Calculated change in volume per atom and maximum gap near the Fermi level of point defects in crystals that contain zinc

Calculated values of the change in volume per atom and maximum gap near the Fermi level for 14 point defects in crystals that contain zinc are summarized below. The calculations used r2SCAN as implemented in the unnamed code.

```
crystal       crystal structure                      defect  change in volume (%)  max. gap near the Fermi level (eV)
Mg2ZnO3                   P-3m1  In-doped, cell of 54 atoms                   2.5                               3.558
Mg2Zn3S5                    R3m                    6.67% Br                   3.7                               2.732
ZnSnO3                      R-3                    7.14% Ta                   0.6                               2.246
MgZn4Te2Se3                  Cm                    11.1% As                  -0.2                               1.767
ZnF2                       Pbcn                    12.5% Cu                  -0.1                               1.729
ZnS                 zinc blende  Ge-doped, cell of 32 atoms                   2.3                               1.702
ZnO                    wurtzite  Bi-doped, cell of 48 atoms                   2.9                               1.638
Zn2Cd3S5                     Cm  In-doped, cell of 30 atoms                   1.3                               1.635
ZnTe                   wurtzite  Pb-doped, cell of 36 atoms                   3.1                               1.217
ZnCd3SeS3                  Ima2  Au-doped, cell of 32 atoms                   0.7                               1.061
ZnAg2SiO4                    Pc  Cu-doped, cell of 32 atoms                  -0.3                               0.731
Mg2Zn2Hg3Te7                 Cm  Ga-doped, cell of 28 atoms                   1.3                               0.627
Zn2GeSnAs4                  I-4  In-doped, cell of 40 atoms                  -0.2                               0.492
Sr2ZnCu2S2O2             I4/mmm                      25% Cl                   4.9                               0.484
```

The values of the maximum gap near the Fermi level span a range between Sr2ZnCu2S2O2 with 25% Cl, at 0.484 eV, and In-doped Mg2ZnO3, at 3.558 eV. The data give no clear sign that the change in volume per atom depends on the maximum gap near the Fermi level. A similar maximum gap near the Fermi level does not imply a similar change in volume per atom, as In-doped Zn2GeSnAs4 and Sr2ZnCu2S2O2 with 25% Cl show: 0.492 eV and 0.484 eV in maximum gap near the Fermi level, but -0.2 % and 4.9 % in change in volume per atom.